I ran r2SCAN+D3(BJ) calculations in VASP for 10 crystals of two elements, and the table collects the resulting band gaps. All structures were first relaxed with r2SCAN, and the calculations start from those. The mean atomic mass is not a result of the calculations. I read it off the formula.

```
crystal         mean atomic mass (u)  band gap (eV)
CaF2 (rutile)                   26.0           7.50
CaC2 (rutile)                   21.4           2.26
CaSi2 (rutile)                  32.1           0.00
BaO2 (I4/mmm)                   56.4           2.74
CaCl2 (Pnnm)                    37.0           6.07
InS (Pnnm)                      73.4           1.79
Ga3Cu2 (P-3m1)                  67.3           0.00
MgS (P6_3mc)                    28.2           4.16
CaGe2 (rutile)                  61.8           0.00
MgF2 (rutile)                   20.8           8.11
```

Crystals with a larger band gap mostly turn out to have a lower mean atomic mass. The rule does not hold for CaCl2 compared with CaC2. Its band gap is larger (6.07 eV versus 2.26 eV), but its mean atomic mass is higher (37.0 u versus 21.4 u). Likewise, BaO2 has a larger band gap than CaSi2 (2.74 eV and 0.00 eV), while the mean atomic mass of BaO2, 56.4 u, is higher than the 32.1 u of CaSi2.